### Calculated volume per atom and maximum zone-centre phonon frequency without LO shift of crystals that contain boron

The following volume per atom and maximum zone-centre phonon frequency without LO shift of 16 crystals that contain boron come from calculations I ran in UPET 0.3.1 with PET-OMAD-S.

| crystal | structure | volume per atom (Å³) | max. phonon at Γ, no LO shift (cm⁻¹) |
|---|---|---|---|
| In2BSb2P | I-4m2 | 25.39 | 481 |
| Ga7BAs8 | Pm | 21.33 | 550 |
| GaCuBTe4 | I-4 | 25.10 | 558 |
| In2BAsP2 | I-4m2 | 20.75 | 585 |
| AlB4Sb5 | Imm2 | 19.70 | 600 |
| ScGa2B3As6 | P3m1 | 18.22 | 654 |
| AlB2AsP2 | I-4m2 | 14.95 | 687 |
| InGeB | P6_3/mmc | 18.63 | 692 |
| In2BAsP2 | Imm2 | 20.75 | 697 |
| TaWBC | P-6m2 | 12.99 | 714 |
| GaB2SbP2 | P3m1 | 16.34 | 718 |
| ScB2 | P6/mmm | 9.83 | 767 |
| Ga2In3BN6 | Amm2 | 10.95 | 779 |
| InB2N3 | Cmc2_1 | 8.30 | 1032 |
| GaIn4B3N8 | P3m1 | 11.28 | 1210 |
| AlB3Sb2N2 | Pmm2 | 13.82 | 1459 |

Crystals with a larger volume per atom mostly have a lower maximum zone-centre phonon frequency without LO shift. AlB3Sb2N2 and ScB2 go against this: AlB3Sb2N2 has the larger volume per atom of the two (13.82 Å³ against 9.83 Å³), yet its maximum zone-centre phonon frequency without LO shift is higher (1459 cm⁻¹ against 767 cm⁻¹).